# Computed band gap and volume per atom of crystals that contain scandium

This table covers 13 crystals that contain scandium. The band gap and volume per atom shown for each were calculated with PBEsol, with SIESTA 5.4.2 as the code.

| crystal | band gap (eV) | volume per atom (Å³) |
|---|---|---|
| ScAlO3 (R-3c) | 3.953 | 9.4 |
| LuScB2O6 (R-3) | 4.494 | 10.5 |
| ScZnAlO4 (Imma) | 3.463 | 10.7 |
| ScTaO4 (P2/c) | 4.065 | 11.5 |
| LuScSi2O7 (C2) | 4.722 | 11.9 |
| YSc2N3 (Cmcm) | 0.000 | 12.3 |
| LaSc6InN8 (C2/m) | 0.000 | 12.4 |
| ScNbGe2O6 (Amm2) | 2.793 | 13.3 |
| LiScNCl (R3m) | 3.507 | 13.8 |
| ScGa2In3N6 (Cm) | 0.829 | 14.0 |
| ScAlAg2 (Heusler) | 0.000 | 17.4 |
| La2ScTa (Pmm2) | 0.000 | 25.5 |
| Ba4ScNbSe8 (C2/m) | 0.000 | 29.7 |

For the volume per atom, the range runs from 9.4 Å³ for ScAlO3 up to 29.7 Å³ for Ba4ScNbSe8. Crystals with a larger volume per atom tend to have a smaller band gap, though not in every case. One exception is LuScSi2O7 compared with ScAlO3: LuScSi2O7 has the larger volume per atom of the two (11.9 Å³ against 9.4 Å³), yet its band gap is larger (4.722 eV against 3.953 eV).